## Exciton binding energy and refractive index at 589 nm with excitons of crystals of three elements

The exciton binding energy and refractive index at 589 nm with excitons below were calculated for 17 crystals of three elements with HSE06+BSE, using VASP 6.6.1. The structures were relaxed beforehand with HSE06, a different method. Mean atomic masses come from the formulas, not from the calculations.

| crystal | binding energy of the lowest direct exciton (eV) | mean atomic mass (u) | refractive index at 589 nm, with excitons |
|---|---|---|---|
| BiFeO3 (R3c) | 0.355 | 62.56 | 2.70 |
| TaNbO5 (Cm) | 0.722 | 50.55 | 2.14 |
| MgHfO3 (R-3) | 0.997 | 50.16 | 2.03 |
| InAsO3 (R3m) | 0.480 | 47.55 | 2.04 |
| SrZrO3 (I4/mcm) | 0.557 | 45.37 | 2.18 |
| SrZrO3 (R-3c) | 0.610 | 45.37 | 2.12 |
| SrZrO3 (Imma) | 0.637 | 45.37 | 2.10 |
| MgWO4 (P2/c) | 1.281 | 45.36 | 2.15 |
| HfSiO4 (F-43m) | 1.201 | 45.10 | 1.59 |
| MgZr2O5 (Cmcm) | 0.869 | 35.84 | 2.01 |
| SnSiO4 (P6_3) | 1.662 | 35.13 | 1.60 |
| YVO4 (I4_1/amd) | 1.065 | 33.97 | 2.10 |
| NbAlO4 (C2/m) | 1.104 | 30.65 | 2.07 |
| ZrSiO4 (F-43m) | 1.611 | 30.55 | 1.62 |
| CaTiO3 (I4/mcm) | 0.473 | 27.19 | 2.45 |
| Si5SnN8 (Pm) | 0.682 | 26.51 | 2.10 |
| TiSiO4 (F-43m) | 2.287 | 23.32 | 1.69 |

BiFeO3 has the highest refractive index at 589 nm with excitons in the table, 2.70, and HfSiO4 the lowest refractive index at 589 nm with excitons, 1.59. A larger exciton binding energy tends to go with a lower refractive index at 589 nm with excitons.

Compare MgWO4 and InAsO3: the exciton binding energy of MgWO4 is larger (1.281 eV against 0.480 eV), but its refractive index at 589 nm with excitons is higher (2.15 against 2.04). Of the crystals, 5 contain silicon. Their mean refractive index at 589 nm with excitons is 1.72, against 2.17 for the others. Down the group, the refractive index at 589 nm with excitons falls step by step: TiSiO4 1.69, ZrSiO4 1.62, HfSiO4 1.59.